Here we look at 10 crystals that contain scandium. For each one, RPBE calculations in SIESTA gave the mean nearest-neighbour distance and band gap shown in the table.

| crystal | mean nearest-neighbour distance (Å) | band gap (eV) |
|---|---|---|
| Lu2ScZn9 (P-3m1) | 2.923 | 0.00 |
| ScNbO4 (P2/c) | 1.963 | 3.35 |
| ScTaO4 (P2/c) | 1.973 | 3.95 |
| Lu2ScGa9 (P-3m1) | 2.982 | 0.00 |
| ScAlGaN3 (Imm2) | 2.104 | 1.67 |
| ScCd (CsCl type) | 3.096 | 0.00 |
| LaSc3O6 (R3) | 2.123 | 4.19 |
| Sc2GeTe4 (I-4m2) | 2.943 | 0.34 |
| LaSc2AlO6 (R3) | 2.049 | 4.16 |
| Na2LiSc3S6 (P2/m) | 2.574 | 0.16 |

The largest mean nearest-neighbour distance in the table belongs to ScCd (3.096 Å), the smallest to ScNbO4 (1.963 Å). Where the band gap is larger, the mean nearest-neighbour distance is usually smaller. One pair that goes against it is LaSc3O6 (band gap 4.19 eV, mean nearest-neighbour distance 2.123 Å) and ScNbO4 (band gap 3.35 eV, mean nearest-neighbour distance 1.963 Å). LaSc3O6 has the larger band gap, yet its mean nearest-neighbour distance is larger.